## Crystals of space group C2, calculated mean nearest-neighbour distance, density and band gap

The table below lists the mean nearest-neighbour distance, density and band gap of 13 crystals of space group C2, calculated with PBEsol in the unnamed plane-wave code.

```
crystal        mean nearest-neighbour distance (Å)  density (g/cm³)  band gap (eV)
Zr6Hf4VAlN12                                2.1776              9.3           0.00
Ti2Ni3Ge                                    2.4437              7.6           0.00
Ge9Pb                                       2.6605              7.3           0.00
TiNbN2                                      2.1153              7.1           0.00
Ga3In2N5                                    1.9905              6.6           0.64
ZrTiSi2Ge2                                  2.6286              6.0           0.00
ZnCd2Te3                                    2.7042              5.8           0.79
Al2Ga4PN5                                   1.9698              4.8           0.95
B3BiO6                                      1.4502              4.8           3.91
Al2Ga2GeSb2Te                               2.5316              4.8           0.62
Al3InAs2N2                                  2.0891              4.7           0.87
MgZn3Se2S2                                  2.3694              4.3           1.88
Li4ZrCO6                                    1.6919              2.9           4.32
```

If we take only the 3 crystals that contain titanium, the mean band gap is 0.00 eV, compared with 1.40 eV for the remaining ones. As a rule, the band gap tends to be smaller where the density is higher. An example that does not fit is ZnCd2Te3, whose density (5.8 g/cm³) is higher than that of Al2Ga2GeSb2Te (4.8 g/cm³), although its band gap (0.79 eV) is larger than that of Al2Ga2GeSb2Te (0.62 eV).